Density, formation energy and volume per atom of crystals of space group I4/mcm: calculated values

For 7 crystals of space group I4/mcm, I calculated the density, formation energy and volume per atom with r2SCAN+D3(BJ)-ATM in the unnamed code. The results are in the table below.

```
crystal  density (g/cm³)  formation energy (eV/atom)  volume per atom (Å³)
Th2Tl              11.99                     -0.1727                  30.8
Th2Ag              11.45                     -0.0667                  27.7
Th2In              10.54                     -0.2791                  30.4
Th2Al               9.76                     -0.2584                  27.8
BaZrO3              6.22                     -3.6416                  14.8
SrZrO3              5.45                     -3.6286                  13.8
SrTiO3              5.15                     -3.5027                  11.8
```

- Of the crystals in the table, Th2Tl has the largest volume per atom, at 30.8 Å³, and SrTiO3 has the smallest volume per atom, at 11.8 Å³.
- The density and the volume per atom tend to rise together: crystals with a higher density mostly show a larger volume per atom.
- An exception can be seen in Th2Ag, whose density (11.45 g/cm³) is higher than that of Th2In (10.54 g/cm³), while its volume per atom (27.7 Å³) is smaller than that of Th2In (30.4 Å³).
- Density is the mean atomic mass divided by the volume per atom. With the mass in u and the volume in Å³, multiplying by 1.6605 gives the density in g/cm³.
- Taking separately the 3 crystals that contain oxygen, I find a mean volume per atom of 13.5 Å³, compared with 29.2 Å³ for the other crystals.